Using r2SCAN as implemented in VASP, we obtain the formation energy, density and volume per atom of 10 crystals of space group F-43m, shown in the table. Only the mean atomic mass derives from the formula itself, not from the calculations.

| crystal | formation energy (eV/atom) | density (g/cm³) | volume per atom (Å³) | mean atomic mass (u) |
|---|---|---|---|---|
| Au4PbBi | −0.03 | 15.364 | 21.69 | 200.68 |
| TaAlCoAg | 0.07 | 10.527 | 14.78 | 93.68 |
| RbKWCl6 | −1.54 | 3.606 | 26.66 | 57.90 |
| BaSrScTaO6 | −3.51 | 6.607 | 13.74 | 54.69 |
| SrCaHfSnO6 | −3.06 | 6.439 | 13.43 | 52.09 |
| BaCaScTaO6 | −3.45 | 6.144 | 13.49 | 49.93 |
| Co4NiCuS8 | −0.54 | 4.972 | 14.66 | 43.89 |
| MgSc4CdS8 | −1.95 | 3.083 | 22.05 | 40.93 |
| MgGa2N2F2 | −1.33 | 4.536 | 12.02 | 32.82 |
| LiMg2Ge | −0.12 | 2.875 | 18.51 | 32.05 |

Au4PbBi has the highest density in the table (15.364 g/cm³), and LiMg2Ge has the lowest density (2.875 g/cm³). Crystals with a higher mean atomic mass tend to have a higher density as well, although the trend is not strict. Compared with BaCaScTaO6, RbKWCl6 has a higher mean atomic mass (57.90 u against 49.93 u) but a lower density (3.606 g/cm³ against 6.144 g/cm³), contrary to the trend. Compared with BaCaScTaO6, RbKWCl6 has heavier atoms but also more room per atom (26.66 Å³ against 13.49 Å³). Because density is the mean atomic mass divided by the volume per atom, the larger volume makes RbKWCl6 the less dense of the two. Separating the 3 crystals that contain magnesium from the rest gives mean values of density of 3.498 g/cm³ and 7.666 g/cm³, respectively.